For 6 films with (11-20) faces, I calculated the band gap and ionisation energy with PBE in GPAW 26.7.0 with local orbitals, and the results are in the table below. Relaxation of the structures was done earlier, with r2SCAN.

| crystal | crystal structure | film | band gap (eV) | ionisation energy (eV) |
|---|---|---|---|---|
| Ba2PCl(11-20) | R-3m | 9.2 Å | 1.2 | 2.994 |
| SrGaSiH(11-20) | P3m1 | 8.4 Å | 0.5 | 3.911 |
| Si3Ge(11-20) | R3m | 11.6 Å, H-capped | 1.0 | 4.470 |
| CaCd2P2(11-20) | P-3m1 | 6.5 Å | 0.5 | 4.505 |
| MgGeN2(11-20) | R3m | 9.6 Å | 0.7 | 4.880 |
| ZnCd2TeSe2(11-20) | P3m1 | 4.4 Å | 2.2 | 5.576 |

The band gap and the ionisation energy don't seem to be related in any clear way here. The highest ionisation energy belongs to ZnCd2TeSe2(11-20) (5.576 eV), while Ba2PCl(11-20) has the lowest (2.994 eV).